# Crystals that contain arsenic: formation energy, mean nearest-neighbour distance and maximum zone-centre phonon frequency without LO shift

Below are the formation energy, mean nearest-neighbour distance and maximum zone-centre phonon frequency without LO shift of 7 crystals that contain arsenic, each calculated with PBE+D3(BJ) using CP2K.

| crystal | formation energy (eV/atom) | mean nearest-neighbour distance (Å) | max. phonon at Γ, no LO shift (cm⁻¹) |
|---|---|---|---|
| Zn2AsBr (R3m) | -0.394 | 2.4534 | 259 |
| In4As3P (I-42m) | -0.190 | 2.6029 | 303 |
| Ga2In2Sb3As (R3m) | -0.091 | 2.6647 | 241 |
| Ga2AsP (R3m) | -0.372 | 2.3899 | 356 |
| AlAsO4 (P3_221) | -1.849 | 1.7200 | 944 |
| LaAs (rock salt) | -1.580 | 3.0676 | 138 |
| GaIn2AsP2 (Imm2) | -0.267 | 2.4511 | 357 |

Of all entries, LaAs shows the largest mean nearest-neighbour distance, 3.0676 Å. At the other end is AlAsO4, with 1.7200 Å. Where the maximum zone-centre phonon frequency without LO shift is higher, the mean nearest-neighbour distance is usually smaller. In4As3P and Zn2AsBr do not fit the tendency. With 303 cm⁻¹ against 259 cm⁻¹, In4As3P has the higher maximum zone-centre phonon frequency without LO shift, while its mean nearest-neighbour distance of 2.6029 Å is larger than the 2.4534 Å of Zn2AsBr.